### Elastic constant C13, elastic constant C44 and mean nearest-neighbour distance of crystals that contain tin

The table lists the elastic constant C13, elastic constant C44 and mean nearest-neighbour distance of 13 crystals that contain tin. All values were calculated with SevenNet-0 in SevenNet.

| crystal | structure | C13 (GPa) | C44 (GPa) | mean nearest-neighbour distance (Å) |
|---|---|---|---|---|
| SiSnC2 | R3m | 97 | 80 | 1.9976 |
| Ge2SnN4 | R3m | 101 | 78 | 2.0042 |
| Sr2IrSnO6 | P4/mmm | 85 | 52 | 2.1852 |
| Li2SnF6 | P-31m | 39 | 40 | 2.0216 |
| BaSnO2 | R3m | 32 | 20 | 2.2711 |
| ZnCdSn2O6 | R3 | 85 | 20 | 2.0875 |
| Si5Sn2Pb | P-42m | 47 | 19 | 2.4993 |
| Sr2Mn2ZnSn3 | I4mm | 17 | 15 | 2.8930 |
| CuAg2Sn | P3m1 | 69 | 13 | 2.7798 |
| CeLuSn6 | P4/mmm | 61 | 12 | 3.2711 |
| ZrSn3TeS7 | R3m | 17 | 12 | 2.6148 |
| Si3Ge5Sn2 | P3m1 | 42 | 11 | 2.4938 |
| ZnSn2Te3 | P-3m1 | 35 | 7 | 3.0598 |

The elastic constant C44 is highest for SiSnC2 (80 GPa) and lowest for ZnSn2Te3 (7 GPa). Ordering the crystals by rising mean nearest-neighbour distance puts them roughly in order of falling elastic constant C44. Sr2Mn2ZnSn3 and Si3Ge5Sn2 run the other way. The mean nearest-neighbour distance of Sr2Mn2ZnSn3, at 2.8930 Å, is larger than the 2.4938 Å of Si3Ge5Sn2, yet the elastic constant C44 of Sr2Mn2ZnSn3 is higher, at 15 GPa against 11 GPa. Compare SiSnC2 and Li2SnF6. Their mean nearest-neighbour distance is nearly equal, 1.9976 Å and 2.0216 Å, while their elastic constant C44 clearly differs, 80 GPa and 40 GPa.